## Values of band gap and maximum atomic spin moment for a set of crystals that contain sulfur

Here we have 12 crystals that contain sulfur. For each one the table gives the band gap and maximum atomic spin moment. These are calculated values, from r2SCAN runs in VASP 6.6.1.

| crystal | structure | band gap (eV) | max. spin moment of an atom (μB) |
|---|---|---|---|
| MnSbS2Br | C2/m | 1.2 | 4.48 |
| Mn4Hg2SeS5 | P3m1 | 0.3 | 4.48 |
| MnAlSbS | R3m | 0.6 | 4.45 |
| Mn2BeSeS2 | P3m1 | 0.5 | 4.43 |
| MnCd3S4 | Pmm2 | 1.6 | 4.35 |
| MgMn4S6 | R-3 | 0.0 | 4.28 |
| TlFeAg2S4 | I-4 | 0.0 | 3.66 |
| Fe4Se3S3 | R32 | 0.0 | 3.15 |
| CsCrS2 | R-3m | 1.7 | 3.13 |
| ScCr2CuS4 | P4/mmm | 0.0 | 1.74 |
| NiCu2SnS4 | I-4 | 0.0 | 1.10 |
| Rb2Co3S4 | Fmmm | 1.2 | 1.00 |

Look at the band gap and maximum atomic spin moment columns side by side. No clear trend appears in this set. The mean maximum atomic spin moment is 4.41 μB for the 6 crystals that contain manganese. It is 2.30 μB for the others in the table.